We calculate minimum direct gaps for 9 crystals of four elements with AM05, running SIESTA 5.4.2, and list the results below. Before these calculations, another method, PBEsol, relaxes the crystal structures. The mean atomic mass is not a calculated result. It follows directly from the formula.

<table>
<tr><th>crystal</th><th>structure</th><th>mean atomic mass (u)</th><th>minimum direct gap (eV)</th></tr>
<tr><td>AlGaInSb3</td><td>Imm2</td><td>96.1</td><td>0.3</td></tr>
<tr><td>Ba2ZrPbO6</td><td>P4/mmm</td><td>66.9</td><td>0.7</td></tr>
<tr><td>Ba10Br4N5Cl</td><td>R-3m</td><td>89.9</td><td>1.2</td></tr>
<tr><td>YScGaN3</td><td>Imm2</td><td>40.9</td><td>1.5</td></tr>
<tr><td>ZrTiPb2O6</td><td>P4/mmm</td><td>64.9</td><td>1.7</td></tr>
<tr><td>Zr2Hf2TiO10</td><td>R-3m</td><td>49.8</td><td>2.1</td></tr>
<tr><td>ZrTiPb2O6</td><td>Fm-3m</td><td>64.9</td><td>2.5</td></tr>
<tr><td>K3Ca2SbO6</td><td>Fddd</td><td>34.6</td><td>2.9</td></tr>
<tr><td>CaHfAl2O6</td><td>R32</td><td>36.9</td><td>3.9</td></tr>
</table>

The minimum direct gap spans from 0.3 eV for AlGaInSb3 to 3.9 eV for CaHfAl2O6. The table shows the minimum direct gap mostly running against the mean atomic mass: higher mean atomic mass, smaller minimum direct gap. ZrTiPb2O6 (Fm-3m) and YScGaN3 do not fit the tendency. With the higher mean atomic mass (64.9 u against 40.9 u), ZrTiPb2O6 (Fm-3m) still has the larger minimum direct gap (2.5 eV against 1.5 eV). Averaged over the 6 crystals that contain oxygen, the minimum direct gap is 2.3 eV, against 1.0 eV for the rest.

These calculations do not show whether all of these crystals can be made, and some exist only on paper.